The values in the table below are the bulk modulus and volume per atom of 10 crystals that contain cadmium, calculated with PBEsol using VASP 6.6.1.

| crystal | structure | bulk modulus (GPa) | volume per atom (Å³) |
|---|---|---|---|
| CdAsP | I2_12_12_1 | 49.3 | 23.1 |
| Be2Cd3Se4S | I-4m2 | 63.3 | 22.5 |
| Zn2CdS3 | P6_3mc | 70.5 | 21.0 |
| Cd4TeS3 | P-43m | 55.5 | 27.0 |
| Mg3CdO4 | Pm | 116.0 | 12.9 |
| Zn3CdO4 | I-42m | 133.7 | 12.8 |
| ZnCdTe2 | I-42d | 47.6 | 30.9 |
| Li2CdGe | Heusler | 45.2 | 15.9 |
| MgZn2CdO4 | R3m | 124.1 | 12.8 |
| Zn3CdSeS3 | P3m1 | 69.2 | 21.3 |

The bulk modulus and the volume per atom broadly run against each other here, so that a higher bulk modulus usually comes with a smaller volume per atom. Not every pair fits, though. Be2Cd3Se4S has a bulk modulus of 63.3 GPa and Li2CdGe one of 45.2 GPa, so Be2Cd3Se4S is the one with the higher bulk modulus, and still its volume per atom of 22.5 Å³ is larger than the 15.9 Å³ of Li2CdGe.